**Lattice parameter c, mean nearest-neighbour distance, Fermi velocity and density of states near the Fermi level of crystals with the wurtzite structure**

Table entries give the lattice parameter c, mean nearest-neighbour distance, Fermi velocity and density of states near the Fermi level for 7 crystals with the wurtzite structure. These values come from PBEsol calculations carried out in CP2K 2026.2.

| crystal | c (Å) | mean nearest-neighbour distance (Å) | mean Fermi velocity (×10⁵ m/s) | DOS within 0.2 eV of the Fermi level (states/eV per atom) |
|---|---|---|---|---|
| TaN | 6.046 | 1.960 | 3.1 | 0.21 |
| WC | 5.966 | 1.969 | 3.5 | 0.23 |
| NbN | 5.996 | 1.979 | 3.4 | 0.30 |
| WN | 6.394 | 1.985 | 4.1 | 0.66 |
| CoAs | 7.741 | 2.296 | 2.3 | 0.90 |
| RuAs | 6.506 | 2.362 | 4.9 | 0.59 |
| WP | 8.162 | 2.392 | 4.4 | 0.67 |

Crystals with a larger mean nearest-neighbour distance tend to have a larger lattice parameter c as well. WC and TaN run against this tendency. WC has the larger mean nearest-neighbour distance (1.969 Å against 1.960 Å), yet its lattice parameter c is smaller (5.966 Å against 6.046 Å). The mean nearest-neighbour distance ranges from 1.960 Å for TaN to 2.392 Å for WP.